Using VASP 6.6.1 and r2SCAN, the density, band gap and effective electron mass were calculated for 10 crystals that contain phosphorus. The results are tabulated below.

| crystal | structure | density (g/cm³) | band gap (eV) | electron mass (mₑ) |
|---|---|---|---|---|
| Li6PIO5 | F-43m | 3.14 | 6.197 | 0.524 |
| Zn2AlPN4 | I-4 | 4.91 | 3.487 | 0.346 |
| AlGaInP3 | P3m1 | 3.82 | 1.508 | 0.144 |
| Ag3PS4 | I-42m | 4.63 | 1.420 | 0.230 |
| Ga3As2P | Imm2 | 4.94 | 1.361 | 0.076 |
| Y2BeP2S | P-6m2 | 3.10 | 1.342 | 0.605 |
| Al2B3P2N3 | Cm | 3.13 | 1.097 | 0.449 |
| Si5GeP8 | Cc | 2.65 | 0.789 | 0.438 |
| Zn6P3IBr2 | P31m | 4.30 | 0.593 | 0.242 |
| Ga4InSb4P | I-4 | 5.42 | 0.523 | 0.033 |

The densities and effective electron masses broadly run against each other: where the density is higher, the effective electron mass is mostly smaller. One departure concerns Zn2AlPN4 and AlGaInP3. The density is 4.91 g/cm³ for Zn2AlPN4 and 3.82 g/cm³ for AlGaInP3, while the effective electron mass is 0.346 mₑ and 0.144 mₑ respectively, so the effective electron mass of Zn2AlPN4 is larger despite the higher density. Another exception concerns Li6PIO5 and Si5GeP8. Although the density of Li6PIO5 (3.14 g/cm³) is higher than that of Si5GeP8 (2.65 g/cm³), the effective electron mass of Li6PIO5 (0.524 mₑ) is larger than that of Si5GeP8 (0.438 mₑ). For the 3 entries that contain gallium, the density averages 4.73 g/cm³. The corresponding mean for the other entries is 3.69 g/cm³.